The table holds calculated density and band gap. It covers 12 crystals of space group Cm. The calculations used r2SCAN in the unnamed plane-wave code. A calculated result says nothing about synthesis. Some of these crystals are known only on paper.

| crystal | density (g/cm³) | band gap (eV) |
|---|---|---|
| SiGeN2O | 3.748 | 4.4 |
| MgCdSe2 | 4.446 | 2.1 |
| Mg4ZnCd2O7 | 5.602 | 1.9 |
| Al4SbAs3 | 3.861 | 1.5 |
| Cd5Se2S3 | 5.075 | 1.3 |
| Cd3Te2Se | 5.621 | 0.8 |
| Si4Ge4SnPbC2 | 5.323 | 0.0 |
| SiGe6C5 | 5.433 | 0.0 |
| TaNb2P3 | 8.006 | 0.0 |
| HfTiNb2O8 | 5.961 | 0.0 |
| SiSn6C5 | 5.943 | 0.0 |
| SiPb6C5 | 8.425 | 0.0 |

The density ranges from 3.748 g/cm³ for SiGeN2O to 8.425 g/cm³ for SiPb6C5. The density and the band gap tend to move in opposite directions. A higher density usually comes with a smaller band gap. An exception: Cd3Te2Se has a higher density than Si4Ge4SnPbC2 (5.621 g/cm³ against 5.323 g/cm³). Its band gap is larger all the same (0.8 eV against 0.0 eV).